### Crystals of two elements, with calculated volume per atom, density and formation energy

Listed below are 7 crystals of two elements with their volume per atom, density and formation energy, as calculated with PBE in CP2K 2026.2.

| crystal | volume per atom (Å³) | density (g/cm³) | formation energy (eV/atom) |
|---|---|---|---|
| TiW4 (R-3m) | 15.95 | 16.3 | -0.0862 |
| AgMo3 (Cu3Au type) | 16.10 | 10.2 | 0.4369 |
| Hf2S (P6_3/mmc) | 19.49 | 11.0 | -1.0811 |
| TiSb (NiAs type) | 22.38 | 6.3 | -0.4609 |
| SiGe3 (C2/m) | 23.00 | 4.4 | 0.0140 |
| PtSb2 (Pa-3) | 23.84 | 10.2 | -0.4061 |
| Ge9Sn (Imm2) | 25.24 | 5.1 | 0.0229 |

No crystal in the table exceeded TiW4 in density, which came to 16.3 g/cm³, and none fell below SiGe3, at 4.4 g/cm³. Crystals with a larger volume per atom tended to have a lower density.

Compared with TiSb, PtSb2 had a larger volume per atom, 23.84 Å³ against 22.38 Å³, but a higher density, 10.2 g/cm³ against 6.3 g/cm³, contrary to the tendency. Although PtSb2 had the larger volume per atom, it was denser than TiSb, because its mean atomic mass was higher: 146.2 u against 84.8 u.